The table lists elastic constant C11 and Debye temperature for 17 crystals that contain nickel, calculated at the EAM level with LAMMPS.

| crystal | C11 (GPa) | elastic Debye temperature (K) |
|---|---|---|
| AlNi6Pt (P4/mmm) | 207 | 352.40 |
| FeNi2Pd (P4/mmm) | 182 | 340.62 |
| FeCo2Ni4Pd (P-4m2) | 206 | 382.12 |
| Fe2Co2Ni (R3m) | 257 | 353.49 |
| CoNiPd2 (P3m1) | 254 | 318.88 |
| CoNiPt2 (I-4m2) | 270 | 273.29 |
| Co5NiCu2 (P4/mmm) | 277 | 402.75 |
| FeCoNi2 (R-3m) | 284 | 401.80 |
| FeNi2Pd (R3m) | 240 | 340.02 |
| FeNi5Pt2 (P4/mmm) | 317 | 324.90 |
| CoNi2Pd (P4/mmm) | 255 | 348.97 |
| Co2Ni9Pt (P4/mmm) | 248 | 403.38 |
| CoNi8 (I4/mmm) | 317 | 457.67 |
| Fe2Ni3Pt3 (P-4m2) | 230 | 275.64 |
| AlNi (CsCl type) | 198 | 486.97 |
| CoNi2Pd (R3m) | 260 | 362.24 |
| FeCo2Ni4Pt (P-4m2) | 230 | 358.34 |

Elastic constant C11 and Debye temperature show no clear relation in this table.